### Mean nearest-neighbour distance and surface energy for films with (100) faces, as calculated

The table below lists the mean nearest-neighbour distance and surface energy of 19 films with (100) faces, all calculated with MACE-MPA-0 in MACE 0.3.16.

| crystal | crystal structure | film | mean nearest-neighbour distance (Å) | surface energy (J/m²) |
|---|---|---|---|---|
| TaNbN2(100) | Imm2 | 7.3 Å | 2.134 | 2.6 |
| NbSi2(100) | I4/mmm | 4.9 Å | 2.578 | 2.0 |
| TiSi(100) | Cmmm | 7.2 Å | 2.633 | 1.8 |
| Al4CuIr(100) | I422 | 9.1 Å | 2.515 | 1.6 |
| WSiGe(100) | Cmmm | 4.7 Å | 2.569 | 1.4 |
| NiPtSiGe(100) | Pmn2_1 | 7.0 Å | 2.358 | 1.3 |
| PdGe(100) | Pnma | 5.9 Å | 2.533 | 1.2 |
| ThGaSi(100) | I-4m2 | 4.2 Å | 2.637 | 1.2 |
| LaNi2Ge2(100) | I4/mmm | 8.3 Å | 2.476 | 1.2 |
| ZrO2(100) | P4_2/nmc | 7.2 Å | 2.045 | 0.8 |
| HfTiGa2As2(100) | C2 | 4.4 Å | 2.620 | 0.7 |
| Al3In2P5(100) | Imm2 | 8.0 Å | 2.383 | 0.7 |
| SrAuSi3(100) | I4mm | 6.6 Å | 2.634 | 0.7 |
| TiVO4(100) | I-4m2 | 5.6 Å | 1.866 | 0.6 |
| BaPdSiGe2(100) | I4mm | 4.5 Å | 2.663 | 0.6 |
| In5SbAs4(100) | I-4m2 | 8.8 Å | 2.676 | 0.4 |
| In5BiSb4(100) | Imm2 | 7.0 Å | 2.847 | 0.4 |
| YClO(100) | P4/nmm | 3.9 Å | 2.362 | 0.3 |
| Zn5TeSe4(100) | I-4m2 | 8.3 Å | 2.462 | 0.3 |

The surface energy and the mean nearest-neighbour distance do not appear to be related in any clear way here.